## Crystals that contain oxygen compared by Debye temperature and refractive index

Below are 15 crystals that contain oxygen. For each, the table gives Debye temperature and refractive index, calculated with PBEsol in VASP.

```
crystal,structure,elastic Debye temperature (K),long-wavelength refractive index
MgCdSn2O6,R3,446.73,2.091
YScP2O8,I-4m2,626.92,1.899
In2SiGeO7,Cm,448.28,1.921
Mg4SiSnO8,F-43m,665.88,1.842
NaLiAl2O4,C2/m,860.24,1.743
LaOF,R-3m,393.28,1.915
Y3BiSeSO4,Amm2,273.65,2.660
GeO2,P4_12_12,326.18,1.720
Zr2HfO6,C2,195.54,1.673
Sr2ZrSnO6,P4/mmm,553.07,2.087
HfZn2SnO6,R3,475.51,2.164
Li6AsPO8,Pm,570.57,1.647
Ti2GeO6,C2,261.15,1.851
VInO4,Cmcm,414.90,2.034
Mg3ZnO4,Cmmm,765.74,1.895
```

Knowing the Debye temperature of a crystal here does not help predict its refractive index. The highest refractive index belongs to Y3BiSeSO4 (2.660). The lowest refractive index belongs to Li6AsPO8 (1.647).